**Computed minimum direct gap and mean nearest-neighbour distance for a set of crystals of three elements**

For 8 crystals of three elements, the minimum direct gap and mean nearest-neighbour distance were calculated with PBE+D3 in Quantum ESPRESSO and are given in the table. The mean atomic mass column follows directly from each formula.

```json
[
  {"crystal": "ZnCO3", "structure": "R-3c", "mean atomic mass (u)": 25.1, "minimum direct gap (eV)": 4.630, "mean nearest-neighbour distance (Å)": 1.4610},
  {"crystal": "NaNO2", "structure": "Imm2", "mean atomic mass (u)": 17.2, "minimum direct gap (eV)": 2.620, "mean nearest-neighbour distance (Å)": 1.5721},
  {"crystal": "InBN2", "structure": "P-4m2", "mean atomic mass (u)": 38.4, "minimum direct gap (eV)": 0.739, "mean nearest-neighbour distance (Å)": 1.7829},
  {"crystal": "BaLiH3", "structure": "cubic perovskite", "mean atomic mass (u)": 29.5, "minimum direct gap (eV)": 2.676, "mean nearest-neighbour distance (Å)": 2.1476},
  {"crystal": "Al4Sb3P", "structure": "P-43m", "mean atomic mass (u)": 63.0, "minimum direct gap (eV)": 0.998, "mean nearest-neighbour distance (Å)": 2.5221},
  {"crystal": "CaHBr", "structure": "P4/nmm", "mean atomic mass (u)": 40.3, "minimum direct gap (eV)": 3.994, "mean nearest-neighbour distance (Å)": 2.5406},
  {"crystal": "Cd4SeS3", "structure": "P-43m", "mean atomic mass (u)": 78.1, "minimum direct gap (eV)": 0.913, "mean nearest-neighbour distance (Å)": 2.5568},
  {"crystal": "Na2AuP", "structure": "Cmcm", "mean atomic mass (u)": 68.5, "minimum direct gap (eV)": 0.338, "mean nearest-neighbour distance (Å)": 2.6474}
]
```

Mean nearest-neighbour distance ranges from 1.4610 Å for ZnCO3 to 2.6474 Å for Na2AuP. Mean atomic mass and mean nearest-neighbour distance tend to rise together in this table. Compare ZnCO3 with NaNO2: mean atomic mass 25.1 u against 17.2 u, mean nearest-neighbour distance 1.4610 Å against 1.5721 Å. The mean atomic mass of ZnCO3 is higher, yet its mean nearest-neighbour distance is smaller.